The table lists 13 crystals of space group R-3m that contain oxygen with their band gap, density and volume per atom. Every value comes from my PBE calculations in VASP.

| crystal | band gap (eV) | density (g/cm³) | volume per atom (Å³) |
|---|---|---|---|
| Al6C3O2 | 0.00 | 2.95 | 11.8 |
| Li2MgMn3O8 | 0.95 | 3.89 | 10.1 |
| CaMnO2 | 0.68 | 4.20 | 12.5 |
| Li3Ni3CuO8 | 0.00 | 4.67 | 9.2 |
| NbSiO4 | 0.00 | 5.48 | 9.4 |
| Sr2TiSnO6 | 2.42 | 5.56 | 13.1 |
| TiNbO4 | 0.00 | 5.68 | 10.0 |
| VO | 0.72 | 5.76 | 9.7 |
| HfSn3O8 | 1.89 | 5.89 | 15.6 |
| Ni3O2 | 0.00 | 6.01 | 11.5 |
| La4HfTi3O14 | 2.94 | 6.21 | 13.4 |
| PbSb2O6 | 2.22 | 7.47 | 13.5 |
| LaAuO2 | 2.62 | 7.77 | 19.7 |

There is a loose tendency for crystals with a larger band gap to have a larger volume per atom too. One case that goes against this is VO and Al6C3O2: VO has the larger band gap of the two (0.72 eV against 0.00 eV), yet its volume per atom of 9.7 Å³ is smaller than the 11.8 Å³ of Al6C3O2. Keep in mind that PBE usually gives band gaps smaller than the measured values.